Below are 6 crystals of two elements. Their volume per atom and product of resistivity and mean free path were calculated with PBE. The program was VASP.

```
crystal             volume per atom (Å³)  resistivity × mean free path (×10⁻¹⁶ Ω m²)
GaNi3 (Cu3Au type)                 11.52                                         9.9
PdIr3 (Cu3Au type)                 14.67                                         3.7
FePt3 (Cu3Au type)                 14.92                                         8.1
W4Mo (I4/mmm)                      16.09                                         8.2
InRh (CsCl type)                   16.97                                        12.2
Nb3V (Fm-3m)                       17.00                                         4.3
```

For these crystals, knowing the product of resistivity and mean free path does not help to guess the volume per atom. The volume per atom ranges from 11.52 Å³ for GaNi3 to 17.00 Å³ for Nb3V. Expect PBE to give slightly large volumes. The densities then turn out slightly too low.